All values in the table were calculated with LDA in CP2K and give the volume per atom, density of states near the Fermi level and density of 6 crystals of two elements.

| crystal | structure | volume per atom (Å³) | DOS within 0.2 eV of the Fermi level (states/eV per atom) | density (g/cm³) |
|---|---|---|---|---|
| Cu3Sn | P6_3/mmc | 13.570 | 0.246 | 9.5 |
| BiP2 | P2_1/m | 21.861 | 0.315 | 6.9 |
| NiSi | Pnma | 11.463 | 0.248 | 6.3 |
| GeB | Iba2 | 12.620 | 0.128 | 5.5 |
| GaP | rock salt | 16.224 | 0.518 | 5.2 |
| LaAl6 | Pm-3m | 29.980 | 0.465 | 2.4 |

In the table, the highest density of states near the Fermi level belongs to GaP (0.518 states/eV per atom) and the lowest density of states near the Fermi level to GeB (0.128 states/eV per atom). The crystals with a higher density of states near the Fermi level mostly also have a larger volume per atom. One exception is NiSi, whose density of states near the Fermi level (0.248 states/eV per atom) is higher than that of Cu3Sn (0.246 states/eV per atom) while its volume per atom (11.463 Å³) is smaller than that of Cu3Sn (13.570 Å³).

The volumes calculated with LDA usually fall slightly below measured ones, so the densities are slightly overestimated.